Results for crystals of space group I-4m2: longitudinal speed of sound and elastic constant C44

The table lists longitudinal speed of sound and elastic constant C44 for 8 crystals of space group I-4m2, calculated with PET-OMAD-S in UPET.

| crystal | longitudinal speed of sound (km/s) | C44 (GPa) |
|---|---|---|
| Si3GeC2 | 8.176 | 104 |
| ZrNiRuSi2 | 6.436 | 92 |
| Al2InAsN2 | 6.077 | 70 |
| Si4GeSn | 5.749 | 46 |
| Ga2InAs3 | 4.301 | 40 |
| Be2HgTe2Se | 3.813 | 35 |
| In3SbAs2 | 3.702 | 29 |
| SrCuAuGe2 | 3.466 | 7 |

There is no exception here: the ordering by longitudinal speed of sound and the ordering by elastic constant C44 coincide entirely.